Crystals of space group P4_2/mmc: calculated density and volume per atom

For 13 crystals of space group P4_2/mmc, the density and volume per atom given below were computed with GPAW at the PBE level. The mean atomic mass listed in the table is derived from the composition rather than from the calculations.

\begin{tabular}{lrrr}
\hline
crystal & density (g/cm³) & volume per atom (Å³) & mean atomic mass (u) \\
\hline
W3Mo & 16.5 & 16.284 & 161.87 \\
PtS & 9.9 & 19.098 & 113.57 \\
PdO & 7.8 & 13.039 & 61.21 \\
NbNiSi & 6.3 & 15.673 & 59.89 \\
ZrH & 5.9 & 13.015 & 46.12 \\
MnO & 5.0 & 11.688 & 35.47 \\
NaAgPdH4 & 4.9 & 11.715 & 34.47 \\
GaCuSi & 5.4 & 16.640 & 53.78 \\
NaO & 1.9 & 16.622 & 19.49 \\
LiO & 1.7 & 11.059 & 11.47 \\
AgO & 6.8 & 15.092 & 61.93 \\
CoO & 6.4 & 9.725 & 37.47 \\
ZnO & 5.4 & 12.401 & 40.69 \\
\hline
\end{tabular}

The mean atomic mass generally follows the density, being higher in crystals whose density is higher. A counterexample is given by CoO and GaCuSi. With a density of 6.4 g/cm³, CoO exceeds GaCuSi (5.4 g/cm³) in this respect, but its mean atomic mass, 37.47 u, is lower than the 53.78 u found for GaCuSi.

Although the atoms of GaCuSi are heavier, it is the less dense of the two because they occupy more space, with a volume per atom of 16.640 Å³ compared with 9.725 Å³ for CoO. The density ranges from 1.7 g/cm³ for LiO to 16.5 g/cm³ for W3Mo. A slight overestimation of volume is typical of PBE, which leads to densities marginally below measured values.